Table of density and volume per atom for crystals that contain germanium

The following 14 crystals that contain germanium are shown with density and volume per atom. The calculations used r2SCAN and were run in the unnamed code. Unlike the other values, the mean atomic mass follows directly from the formula.

\begin{tabular}{lrrr}
\hline
crystal & mean atomic mass (u) & density (g/cm³) & volume per atom (Å³) \\
\hline
CoNiGe4 (R-3m) & 68 & 7.6 & 14.865 \\
PtWGe2 (Heusler) & 131 & 14.4 & 15.071 \\
Ta2NbSi2Ge4 (C222) & 89 & 9.5 & 15.531 \\
Pt2SiGe (P2\_1/m) & 123 & 12.9 & 15.781 \\
PtSiGe (half-Heusler) & 99 & 9.7 & 16.879 \\
NbGe (P2\_13) & 83 & 8.1 & 16.937 \\
SiGe (rock salt) & 50 & 4.8 & 17.581 \\
Si5Ge6Sn (P3m1) & 58 & 4.3 & 22.505 \\
Y2Pt2GeSn (P-4m2) & 127 & 9.1 & 23.108 \\
Ge3Sn (P6\_3mc) & 84 & 5.4 & 25.833 \\
In2GeTe2S2 (I-4m2) & 89 & 5.5 & 26.623 \\
K2Na2GeSe4 (Fddd) & 57 & 3.1 & 30.641 \\
Cs4GeSnCl12 (R-3m) & 64 & 3.4 & 31.357 \\
CdAg2GeTe4 (I-42m) & 114 & 5.9 & 32.260 \\
\hline
\end{tabular}

Of these crystals, CdAg2GeTe4 has the largest volume per atom, at 32.260 Å³. CoNiGe4 has the smallest volume per atom, at 14.865 Å³. Where the density is higher, the volume per atom is mostly smaller. Compare PtSiGe and CoNiGe4. The density is higher for PtSiGe (9.7 g/cm³) than for CoNiGe4 (7.6 g/cm³). The volume per atom is larger for PtSiGe (16.879 Å³) than for CoNiGe4 (14.865 Å³). The volume per atom of PtSiGe is larger than that of CoNiGe4. Yet PtSiGe is the denser crystal. Its atoms are heavier on average, 99 u against 68 u. Since density is mean atomic mass divided by volume per atom, this explains it. Crystals that contain silicon, 5 of them, have a mean volume per atom of 17.655 Å³. The remaining ones have a mean of 24.077 Å³.